Calculated band gap, electron affinity and ionisation energy are given here for 7 films that contain phosphorus. The method is PBEsol, and the program is VASP 6.6.1. The crystal structures had been relaxed beforehand with PBE.

```
crystal	crystal structure	film	band gap (eV)	electron affinity (eV)	ionisation energy (eV)
AlInAsP(11-20)	R3m	10.3 Å	0.88	4.325	5.205
ZnSiAsP(11-20)	R3m	3.9 Å	0.48	4.423	4.905
Al4SbAsP2(010)	Cm	10.1 Å	0.65	4.606	5.254
K3P(0001)	P6_3/mmc	10.1 Å	0.26	1.846	2.108
NaSrP(10-10)	P-62m	13.3 Å	0.57	2.130	2.703
AlPO4(001)	P2_1	4.5 Å	5.49	2.797	8.283
CaCuP(11-20)	P6_3/mmc	8.1 Å	0.72	3.004	3.728
```

Where the band gap is larger, the ionisation energy is usually higher too. One exception is AlInAsP(11-20). Its band gap of 0.88 eV exceeds the 0.65 eV of Al4SbAsP2(010). Its ionisation energy, 5.205 eV, is nevertheless lower than the 5.254 eV of Al4SbAsP2(010).

In the table, 3 crystals contain aluminium. Their mean band gap is 2.34 eV, against 0.51 eV for the rest. The band gap ranges from 0.26 eV for K3P(0001) to 5.49 eV for AlPO4(001).